Calculated shear modulus and Poisson's ratio for crystals with the zinc-blende structure

In this section we look at 13 crystals with the zinc-blende structure, whose shear modulus and Poisson's ratio were calculated with AM05 in VASP and are given in the table below.

| crystal | shear modulus (GPa) | Poisson's ratio |
|---|---|---|
| CuSe | 11 | 0.434 |
| ZnO | 41 | 0.369 |
| HgSe | 15 | 0.358 |
| CdS | 19 | 0.355 |
| HgTe | 14 | 0.334 |
| CdTe | 14 | 0.334 |
| InN | 54 | 0.321 |
| ZnS | 35 | 0.298 |
| GeSn | 31 | 0.246 |
| GaSb | 31 | 0.239 |
| SnC | 87 | 0.238 |
| GaAs | 43 | 0.234 |
| BeS | 66 | 0.216 |

We can see a general tendency here: where the Poisson's ratio is higher, the shear modulus is mostly lower. Looking closely, ZnO and HgTe do not fit the pattern. The Poisson's ratio is 0.369 for ZnO and 0.334 for HgTe, while the shear modulus is 41 GPa for ZnO and 14 GPa for HgTe, so the shear modulus of ZnO is higher. In the table, SnC has the highest shear modulus and CuSe the lowest, with values of 87 GPa and 11 GPa respectively. The crystals SnC and GaAs have nearly the same Poisson's ratio, 0.238 and 0.234, yet their shear modulus differs clearly, at 87 GPa for SnC and 43 GPa for GaAs.